## Crystals that contain lithium: transverse speed of sound and Poisson's ratio

Calculations with PET-OMAD-S in UPET gave the transverse speed of sound and Poisson's ratio shown here for 11 crystals that contain lithium. The mean atomic mass derives from the composition alone and was not part of the calculations.

```
crystal,mean atomic mass (u),transverse speed of sound (km/s),Poisson's ratio
LiH (rock salt),4,6.67,0.123
Li6H5F (C2/m),5,6.19,0.149
Li4AlGa3C4 (P-43m),26,5.27,0.148
Li2MoO4 (spinel),25,3.36,0.267
LiZn (Fd-3m),36,2.53,0.255
Li6ZnS4 (P6_3mc),21,2.39,0.353
LiCdN (half-Heusler),44,2.26,0.353
Li2Ga2SeS3 (Cm),41,2.25,0.317
Li4IBr3 (Pm-3m),49,2.13,0.245
LiAg2Si (Heusler),63,2.13,0.337
LiCu (P4/mmm),35,1.81,0.376
```

Of all entries, LiCu has the highest Poisson's ratio, 0.376, and LiH the lowest Poisson's ratio, 0.123. Where the transverse speed of sound is higher, the Poisson's ratio is mostly lower. Against the trend, Li6ZnS4, although its transverse speed of sound (2.39 km/s) is higher than that of Li4IBr3 (2.13 km/s), has a Poisson's ratio of 0.353, which is higher than the 0.245 of Li4IBr3.